### Volume per atom and density of crystals of space group F222

SevenNet 0.13.0 calculations with SevenNet-l3i5 gave the volume per atom and density of the 14 crystals of space group F222 in the table. The mean atomic mass is not a calculated result but follows from the formula.

\begin{tabular}{lrrr}
\hline
crystal & volume per atom (Å³) & density (g/cm³) & mean atomic mass (u) \\
\hline
K4NbVAg2S8 & 28.15 & 2.85 & 48 \\
TiAl4Mo & 15.64 & 4.46 & 42 \\
ZrFeN2Cl & 15.54 & 4.50 & 42 \\
ZrTiSi4 & 15.34 & 4.54 & 42 \\
TiMoSi4 & 13.98 & 5.07 & 43 \\
Ag4SeSO8 & 15.07 & 5.28 & 48 \\
VSiGe & 13.84 & 6.06 & 51 \\
ZrHfSi4 & 16.39 & 6.45 & 64 \\
Al4WMo & 15.52 & 6.91 & 65 \\
TiNbGe4 & 16.32 & 7.31 & 72 \\
ScTaGe4 & 17.43 & 8.20 & 86 \\
ScTaIn2As2 & 19.65 & 8.53 & 101 \\
HfTaSi4 & 15.28 & 8.54 & 79 \\
Cd2NiAuPb2 & 22.69 & 10.92 & 149 \\
\hline
\end{tabular}

The density is highest for Cd2NiAuPb2 (10.92 g/cm³) and lowest for K4NbVAg2S8 (2.85 g/cm³). A higher mean atomic mass generally goes with a higher density here, though not in every case. The tendency fails for K4NbVAg2S8 compared with ZrTiSi4. Its mean atomic mass is higher (48 u against 42 u), but its density is lower (2.85 g/cm³ against 4.54 g/cm³). K4NbVAg2S8 has the heavier atoms but is still the less dense of the two, because its atoms take up more room: 28.15 Å³ per atom against 15.34 Å³ for ZrTiSi4. Averaged over the 3 crystals that contain tantalum, the density is 8.42 g/cm³, against 5.85 g/cm³ for the rest.